**Electron affinity, ionisation energy and minimum direct gap for a set of films with (110) faces**

We calculated the electron affinity, ionisation energy and minimum direct gap for 13 films with (110) faces and collected the results in the table below. The method was PBE0@PBE, and the program was GPAW. Before these calculations, the crystal structures had been relaxed with LDA.

```
crystal,crystal structure,film,electron affinity (eV),ionisation energy (eV),minimum direct gap (eV)
CaF2(110),fluorite,9.4 Å,0.49,8.8,8.331
CsCl(110),–,"8 Å, Cs at the surface",0.49,6.8,6.320
Si4SO7(110),–,"12 Å, S at the surface",3.12,8.3,5.264
SiC(110),zinc blende,"6.1 Å, H-capped",2.06,6.2,4.106
SiS2(110),I-42d,5.7 Å,3.83,7.8,3.950
GaN(110),zinc blende,9.5 Å,3.35,7.0,3.642
BaS(110),rock salt,13.3 Å,1.37,4.9,3.613
InP(110),zinc blende,12.4 Å,3.46,5.9,2.493
GaSb(110),zinc blende,17.1 Å,3.40,5.1,1.937
InSb(110),–,"11 Å, Sb at the surface",3.39,5.1,1.859
In5Bi2Sb3(110),–,"11 Å, Bi at the surface",3.10,4.8,1.678
In5Sb3P2(110),–,"11 Å, P at the surface",3.93,5.4,1.444
IrSbS(110),Pmn2_1,12.1 Å,4.30,5.7,1.442
```

When we sorted the crystals by electron affinity, the minimum direct gap mostly went the other way: where the electron affinity was larger, the minimum direct gap was usually smaller. The trend did not hold for every pair. SiS2(110) had the larger electron affinity (3.83 eV against 3.10 eV), yet its minimum direct gap (3.950 eV) was larger than that of In5Bi2Sb3(110) (1.678 eV). A second case that broke the pattern involved Si4SO7(110) and BaS(110). For Si4SO7(110) we obtained an electron affinity of 3.12 eV and a minimum direct gap of 5.264 eV, and for BaS(110) an electron affinity of 1.37 eV and a minimum direct gap of 3.613 eV. So Si4SO7(110) had the larger electron affinity, but its minimum direct gap was larger. With an electron affinity of 3.12 eV, Si4SO7(110) was almost level with In5Bi2Sb3(110) at 3.10 eV. The minimum direct gap, however, was 5.264 eV for Si4SO7(110) and 1.678 eV for In5Bi2Sb3(110).